Crystals of space group F222 that contain silicon compared by lattice parameter a, lattice parameter b and electron mean free path at 300 K

Below are the lattice parameter a, lattice parameter b and electron mean free path at 300 K of 15 crystals of space group F222 that contain silicon. Each value was computed with PBEsol in the unnamed code.

| crystal | a (Å) | b (Å) | electron mean free path at 300 K (nm) |
|---|---|---|---|
| TiWSi2Ge2 | 4.7304 | 8.358 | 5.47 |
| TaSiGe | 4.8570 | 8.580 | 6.07 |
| TiWSi4 | 4.6477 | 8.194 | 9.34 |
| TiMoSi4 | 4.6520 | 8.182 | 9.38 |
| ZrTiSi2Ge2 | 5.0196 | 8.564 | 9.95 |
| HfTiSi2Ge2 | 4.9814 | 8.513 | 10.35 |
| ZrTiSi4 | 4.9233 | 8.420 | 10.77 |
| TiSiGe | 4.8764 | 8.361 | 11.27 |
| HfTiSi4 | 4.8906 | 8.376 | 11.52 |
| TiVSi2Ge2 | 4.7678 | 8.226 | 13.36 |
| TiVSi4 | 4.6501 | 8.039 | 15.18 |
| TiTaSi2Ge2 | 4.8773 | 8.414 | 15.68 |
| TiNbSi2Ge2 | 4.8865 | 8.429 | 17.17 |
| TiTaSi4 | 4.7752 | 8.247 | 19.69 |
| TiNbSi4 | 4.7832 | 8.258 | 20.02 |

As a rule, a larger lattice parameter b goes with a larger lattice parameter a, though not in every case. Compare TaSiGe (lattice parameter b 8.580 Å, lattice parameter a 4.8570 Å) with ZrTiSi4 (lattice parameter b 8.420 Å, lattice parameter a 4.9233 Å). The lattice parameter b is larger for TaSiGe, but the lattice parameter a is smaller, contrary to the tendency. Whether every crystal listed here can actually be made is not settled by such calculations, and some are known only on paper.